## Overview of the effective electron mass, mean nearest-neighbour distance, refractive index and maximum zone-centre phonon frequency without LO shift of crystals that contain nitrogen

I computed the effective electron mass, mean nearest-neighbour distance, refractive index and maximum zone-centre phonon frequency without LO shift of 12 crystals that contain nitrogen at the PBE level with VASP, and the table below summarizes the values.

```
crystal,electron mass (mₑ),mean nearest-neighbour distance (Å),long-wavelength refractive index,"max. phonon at Γ, no LO shift (cm⁻¹)"
H4NF (P6_3mc),0.6,1.15,1.334,3084.03
AlGaB2N4 (P3m1),0.5,1.66,2.278,1167.46
ZnSiN2 (R-3m),0.4,2.00,2.625,704.36
AlBN2 (P-4m2),0.4,1.70,2.197,926.85
Sc2AlGaN4 (R3m),0.4,2.16,3.014,688.13
YAlN2 (R-3m),0.3,2.22,2.839,609.25
ScAl2InN4 (I-4),0.3,1.97,2.452,658.95
AlN (wurtzite),0.3,1.90,2.131,707.46
GaAlN2 (P-4m2),0.2,1.92,2.286,670.94
Ge3N4 (P6_3/m),0.2,1.87,2.280,866.20
Al2Ga3N5 (I-4m2),0.2,1.94,2.324,758.76
AlGa5N6 (P31m),0.2,1.94,2.381,670.09
```

There is a general tendency for the maximum zone-centre phonon frequency without LO shift to be lower when the mean nearest-neighbour distance is larger. For ZnSiN2 and AlGa5N6, the trend is reversed: ZnSiN2 has the larger mean nearest-neighbour distance of the two (2.00 Å and 1.94 Å), but the maximum zone-centre phonon frequency without LO shift of ZnSiN2 (704.36 cm⁻¹) is higher than that of AlGa5N6 (670.09 cm⁻¹).